**Results for films with (110) faces: ionisation energy, minimum direct gap and mean nearest-neighbour distance**

Here are 7 films with (110) faces. For each one we give the ionisation energy, minimum direct gap and mean nearest-neighbour distance, calculated with r2SCAN in VASP 6.6.1.

| crystal | crystal structure | film | ionisation energy (eV) | minimum direct gap (eV) | mean nearest-neighbour distance (Å) |
|---|---|---|---|---|---|
| SiO2(110) | C222_1 | 13.2 Å | 6.58 | 2.35 | 1.58 |
| CdZnS2(110) | I-42d | 4.0 Å | 6.32 | 2.83 | 2.31 |
| MgO(110) | zinc blende | 6.5 Å | 5.80 | 3.73 | 1.91 |
| Al2AsP(110) | Pmn2_1 | 10.2 Å | 5.75 | 2.18 | 2.35 |
| AlAs(110) | zinc blende | 12.0 Å | 5.62 | 1.95 | 2.44 |
| MgTe2(110) | Pa-3 | 9.9 Å | 5.18 | 1.31 | 2.81 |
| InAs(110) | zinc blende | 6.5 Å | 5.13 | 1.15 | 2.63 |

The mean nearest-neighbour distance and the ionisation energy mostly move in opposite directions here. Where the mean nearest-neighbour distance is larger, the ionisation energy is usually lower. Compare CdZnS2(110) with MgO(110). The mean nearest-neighbour distance is 2.31 Å for CdZnS2(110) and 1.91 Å for MgO(110). By the tendency, you would expect the opposite of what we find: the ionisation energy of CdZnS2(110) is higher, 6.32 eV against 5.80 eV.